The table below lists the calculated band gaps of 10 crystals that contain sulfur, obtained with LDA in Quantum ESPRESSO. All calculations start from structures that had already been relaxed with PBE. The mean atomic mass in the table requires no calculation, since it follows from the formula.

| crystal | structure | band gap (eV) | mean atomic mass (u) |
|---|---|---|---|
| Cd2Hg2TeSe2S | Cmm2 | 0.0 | 117.95 |
| Cd2TeS | P3m1 | 0.0 | 96.12 |
| TaNbAu2S6 | Pmc2_1 | 0.2 | 86.02 |
| Zn8Te3Se3S2 | Pm | 0.3 | 75.43 |
| Ta2S5 | Cmmm | 0.0 | 74.60 |
| PdS | P4_2/m | 0.0 | 69.24 |
| Zn4HgS5 | I-4m2 | 0.9 | 62.24 |
| Mg3Cd2TeS4 | R3m | 0.2 | 55.36 |
| Al2Ga2Se3S3 | P1 | 1.4 | 52.65 |
| Sc3CuSe2S3 | P-62m | 1.3 | 50.28 |

Splitting the table helps here: the 4 crystals that contain selenium average 0.8 eV in band gap, the remaining ones 0.2 eV. There is a general trend for the band gap to be smaller where the mean atomic mass is higher. TaNbAu2S6 does not fit this tendency: its mean atomic mass is higher than that of PdS (86.02 u against 69.24 u), yet its band gap is larger (0.2 eV against 0.0 eV).